We calculated the density, lattice parameter a and maximum zone-centre phonon frequency without LO shift of 13 crystals with the antifluorite structure. The method was SevenNet-0, and the program was SevenNet. The results are in the table.

```
crystal  density (g/cm³)  a (Å)  max. phonon at Γ, no LO shift (cm⁻¹)
Rb2Te              3.103  8.614                                    59
In2Cd              6.659  6.988                                   102
Hf2Co             11.658  6.188                                   107
In2Pt             10.335  6.487                                   110
Rb2S               2.799  7.839                                   112
Ga2Pt             10.268  6.004                                   135
Ta2Co             13.573  5.905                                   144
V2Co               6.272  5.543                                   196
Mg2Sb              3.472  6.882                                   198
Fe2Ni              7.086  5.426                                   242
V2Ni               6.221  5.555                                   257
Pd2Si              8.446  5.744                                   270
Co2P               7.147  5.172                                   341
```

- Lattice parameter a and maximum zone-centre phonon frequency without LO shift tended to move in opposite directions. A larger lattice parameter a usually came with a lower maximum zone-centre phonon frequency without LO shift.
- An exception appeared with Mg2Sb. Its lattice parameter a of 6.882 Å exceeded the 6.004 Å of Ga2Pt. Its maximum zone-centre phonon frequency without LO shift of 198 cm⁻¹ was nonetheless higher than that of Ga2Pt, which was 135 cm⁻¹.
- The maximum zone-centre phonon frequency without LO shift was highest for Co2P (341 cm⁻¹) and lowest for Rb2Te (59 cm⁻¹).